We calculated the band gaps of 11 crystals that contain gallium with LDA. The calculations were run in CP2K, and the results are collected in the table below. All structures were first relaxed with r2SCAN. Only then were the listed properties calculated, with a different method. The mean atomic mass is not a result of the calculations. It follows directly from the chemical formula.

| crystal | structure | mean atomic mass (u) | band gap (eV) |
|---|---|---|---|
| Sc3Al2GaN6 | Amm2 | 29 | 1.47 |
| AlGaO3 | R3c | 29 | 3.85 |
| Sc3Ga2N5 | I4/mmm | 34 | 0.32 |
| GaInF6 | R-3 | 37 | 4.29 |
| AgGaS2 | P3m1 | 60 | 0.60 |
| Ga3Fe | P4_2/mnm | 66 | 0.44 |
| AlGa3SbAs3 | Amm2 | 73 | 0.00 |
| GaCu2Ag | P4/mmm | 76 | 0.00 |
| Ga3In3Sb2As2P2 | Pmm2 | 84 | 0.00 |
| GaMo3 | Pm-3n | 89 | 0.00 |
| AlGa2In2Sb5 | I-4m2 | 100 | 0.00 |

The 3 crystals that contain antimony have a mean band gap of 0.00 eV. For the others the mean is 1.37 eV. As a rule, crystals with a larger band gap have a lower mean atomic mass, though the tendency is not strict. GaInF6 and Sc3Al2GaN6 show an exception. The band gap is larger for GaInF6 (4.29 eV, against 1.47 eV for Sc3Al2GaN6), yet the mean atomic mass of GaInF6 is higher: 37 u against 29 u.

With LDA, calculated band gaps tend to come out smaller than measured band gaps. Whether all of these crystals can be prepared is not something these calculations can answer. Some are known only from calculations.